## A comparison of outward shift of the neighbours, defect formation energy and maximum shift of a host atom across point defects in crystals that contain hafnium

The table below lists the outward shift of the neighbours, defect formation energy and maximum shift of a host atom of 13 point defects in crystals that contain hafnium, all calculated with MACE-MPA-0+D3(BJ) in MACE 0.3.16.

```
crystal    crystal structure                                                                  defect  mean outward shift of neighbours (Å)  defect formation energy (eV)  max. shift of a host atom (Å)
HfNCl                   R-3m  Hf vacancy, +1.6% biaxial strain in the (0001) plane, cell of 23 atoms                                 0.162                         10.76                           0.21
Zr3Hf3N8                Imm2                              Zr vacancy (6-fold site), cell of 27 atoms                                 0.147                          9.68                           0.20
Ba2ZrHfO6             P4/mmm                                            Ba vacancy, cell of 29 atoms                                 0.107                          8.47                           0.15
ZrHfTeO3                   –                        O vacancy (site 3 of 3), sheet, cell of 23 atoms                                 0.235                          7.10                           0.24
HfSnS4                  P3m1                                            Hf vacancy, cell of 23 atoms                                 0.043                          6.89                           1.01
ZrHf3O8                 Pmm2                               O vacancy (site 6 of 6), cell of 23 atoms                                 0.138                          5.85                           0.31
HfO2               CdI2 type                                             O vacancy, cell of 26 atoms                                 0.261                          5.61                           0.31
HfGeO4                  Cmmm                     O vacancy (next to 1 Ge and 2 Hf), cell of 23 atoms                                -0.077                          5.51                           0.52
ZrHfSeS3                P3m1                               S vacancy (site 2 of 3), cell of 23 atoms                                 0.132                          3.87                           0.14
Hf3SeS5                 P3m1                               S vacancy (site 2 of 5), cell of 35 atoms                                 0.120                          3.84                           0.13
HfTiCl8                   P2                              Cl vacancy (site 4 of 4), cell of 29 atoms                                 0.286                          2.71                           0.32
HfSe2              CdI2 type  Hf vacancy, −0.5% biaxial strain in the (0001) plane, cell of 26 atoms                                 0.002                          2.07                           1.08
ZrHfTi2O8                 P2                       Zr-on-Ti antisite (site 2 of 2), cell of 24 atoms                                 0.101                         -1.07                           0.17
```

The maximum shift of a host atom ranges from 0.13 Å for the S vacancy in Hf3SeS5 up to 1.08 Å for the Hf vacancy in HfSe2. Knowing the outward shift of the neighbours of a crystal in this table does not say much about its maximum shift of a host atom. For the 6 crystals that contain zirconium, the average maximum shift of a host atom comes to 0.20 Å, against 0.51 Å for the remaining crystals. The defect energies are for neutral defects, with atoms exchanged with the pure elements.